## Calculated minimum optical phonon frequency, Debye temperature and Young's modulus for crystals that contain hafnium

The table below lists the minimum optical phonon frequency, Debye temperature and Young's modulus of 10 crystals that contain hafnium, all calculated with MACE-MPA-0 in MACE.

| crystal | structure | min. optical phonon at Γ (cm⁻¹) | elastic Debye temperature (K) | Young's modulus (GPa) |
|---|---|---|---|---|
| HfTiC | R3m | 157 | 360 | 164 |
| Zr6HfGeO16 | C2 | 63 | 361 | 104 |
| Hf2SnPbO6 | P4/mmm | -144 | 401 | 202 |
| Hf3InN4 | Pm-3m | 87 | 426 | 277 |
| RbHf2AlO6 | P4/mmm | 72 | 486 | 209 |
| Hf4SnO10 | C2/m | 86 | 491 | 282 |
| Hf2TiNbO8 | Cmmm | -49 | 495 | 219 |
| Zr3Hf2VN6 | C2 | 54 | 539 | 316 |
| Hf4VC5 | I4/mmm | -90 | 575 | 446 |
| HfCrC2 | R-3m | 143 | 599 | 401 |

Within this table, knowing the minimum optical phonon frequency doesn't help much in guessing the Debye temperature. The minimum optical phonon frequency runs from -144 cm⁻¹ for Hf2SnPbO6 up to 157 cm⁻¹ for HfTiC.

A negative number in the phonon table marks an imaginary frequency. That means the structure is not stable in this form.